**Surface energy and mean nearest-neighbour distance for films that contain scandium**

Calculations with PET-MAD-S 1.6 in UPET gave the surface energy and mean nearest-neighbour distance shown here. The set covers 8 films that contain scandium.

| crystal | crystal structure | film | surface energy (J/m²) | mean nearest-neighbour distance (Å) |
|---|---|---|---|---|
| Sc3AlN4(010) | C2/m | 6.2 Å | 2.681 | 1.977 |
| ScInN2(010) | C2/m | 8.0 Å | 2.430 | 2.174 |
| Sc2SnO5(001) | Cmcm | 5.2 Å | 1.611 | 1.949 |
| LiSc2Ga2(100) | P4/mbm | 13.7 Å | 1.447 | 2.687 |
| Sc2Al(11-20) | P6_3/mmc | 12.2 Å | 1.419 | 2.900 |
| Sc2Pt(001) | Pnma | 12.4 Å | 1.409 | 2.642 |
| ScZnInO4(11-20) | R3m | 5.1 Å | 1.321 | 1.964 |
| Sc2InN3(010) | Immm | 9.1 Å | 1.213 | 2.223 |

In this set, the mean nearest-neighbour distance does not follow the surface energy. The mean nearest-neighbour distance spans from 1.949 Å for Sc2SnO5(001) to 2.900 Å for Sc2Al(11-20).